**Films with (001) faces: minimum direct gap and ionisation energy**

The values below are calculated with PBE0@PBE in GPAW 26.7.0 and cover the minimum direct gap and ionisation energy of 9 films with (001) faces. We use crystal structures that were previously relaxed with PBE.

```
crystal      crystal structure    film  minimum direct gap (eV)  ionisation energy (eV)
Ta3N5(001)                Cmcm  15.5 Å                     3.21                     5.8
SnS2(001)                Fd-3m  13.2 Å                     2.41                     7.0
SrI2(001)                 Pnma  12.8 Å                     5.11                     7.9
TaNO(001)               P2_1/c   7.7 Å                     3.98                     7.9
TaAlO4(001)               C2/m  18.6 Å                     6.58                     8.5
HfGeO4(001)             I4_1/a   7.9 Å                     6.30                     9.2
AlPO4(001)                P2_1   9.0 Å                     6.52                     9.5
SiGeO4(001)               P2_1  21.4 Å                     5.25                     9.9
SiO2(001)             P4_12_12   8.8 Å                     6.30                     9.9
```

The largest minimum direct gap belongs to TaAlO4(001), with 6.58 eV. At the other end, the minimum direct gap of SnS2(001) is smallest, with 2.41 eV. In most cases, the crystal with the higher ionisation energy also has the larger minimum direct gap. SiGeO4(001) departs from this trend: its ionisation energy is higher than that of TaAlO4(001) (9.9 eV against 8.5 eV), yet its minimum direct gap is smaller (5.25 eV against 6.58 eV). For the 6 crystals that contain oxygen, we find a mean minimum direct gap of 5.82 eV. The remaining crystals average 3.58 eV.